### Crystals of three elements: Debye temperature, density of states near the Fermi level and longitudinal speed of sound

We calculated the Debye temperature, density of states near the Fermi level and longitudinal speed of sound of 9 crystals of three elements with PBEsol, using VASP, and list them in the table.

```
crystal            elastic Debye temperature (K)  DOS within 0.2 eV of the Fermi level (states/eV per atom)  longitudinal speed of sound (km/s)
Ca2LiTl (Heusler)                         238.99                                                      0.506                                 3.6
Ta3Al2W3 (R32)                            344.18                                                      0.841                                 4.9
GaAuO2 (P6_3/mmc)                         347.91                                                      0.092                                 4.9
Si3GeSn2 (Imm2)                           349.89                                                      0.080                                 5.3
AgPtMo2 (Pmm2)                            366.12                                                      0.584                                 5.3
LaIrSi3 (I4mm)                            385.18                                                      0.323                                 5.4
TiMnRh2 (Heusler)                         415.78                                                      0.333                                 5.9
NbSeF2 (P4/mmm)                           385.11                                                      0.485                                 6.1
TiMoN2 (P4/mmm)                           670.79                                                      0.565                                 8.3
```

Of the crystals in the table, Ta3Al2W3 has the highest density of states near the Fermi level, at 0.841 states/eV per atom, while Si3GeSn2 has the lowest, at 0.080 states/eV per atom. Sorting the crystals by Debye temperature leaves their density of states near the Fermi level without any recognisable pattern.